### Calculated mean nearest-neighbour distance, band gap and work function of sheets that contain platinum

Unnamed-code calculations with PBE gave the mean nearest-neighbour distance, band gap and work function of the 6 sheets that contain platinum tabulated below.

| crystal | mean nearest-neighbour distance (Å) | band gap (eV) | work function (eV) |
|---|---|---|---|
| TaPt3S8 | 2.418 | 0.000 | 5.1 |
| Cr3PtSe8 | 2.503 | 0.000 | 5.5 |
| HfPtTe2S2 | 2.569 | 0.000 | 4.6 |
| CrPt3Se8 | 2.522 | 0.000 | 5.6 |
| CrPtSe4 | 2.515 | 0.000 | 5.5 |
| Ta3PtS8 | 2.467 | 0.000 | 5.1 |

HfPtTe2S2 has the largest mean nearest-neighbour distance in the table (2.569 Å), TaPt3S8 the smallest mean nearest-neighbour distance (2.418 Å). The mean nearest-neighbour distance shows no clear dependence on the work function in these data.